**Crystals of space group P2_1/c: density, band gap and lattice parameter a**

Listed here are 6 crystals of space group P2_1/c together with their density, band gap and lattice parameter a. The values were computed with optB88-vdW in SIESTA. The column for mean atomic mass is obtained from the formula of each crystal and not from the calculations.

| crystal | density (g/cm³) | band gap (eV) | mean atomic mass (u) | a (Å) |
|---|---|---|---|---|
| PdPtGe2 | 10.81 | 0.000 | 111.7 | 7.3725 |
| HfO2 | 9.95 | 3.929 | 70.2 | 5.1387 |
| AuTeI | 7.43 | 0.489 | 150.5 | 7.1976 |
| InTeI | 5.52 | 0.842 | 123.1 | 7.5956 |
| SbTeI | 5.38 | 0.872 | 125.4 | 7.4816 |
| NaSb | 4.00 | 0.341 | 72.4 | 6.7554 |

Among these crystals the density is highest for PdPtGe2 (10.81 g/cm³) and lowest for NaSb (4.00 g/cm³). Within this set, the density gives no clear indication of the mean atomic mass.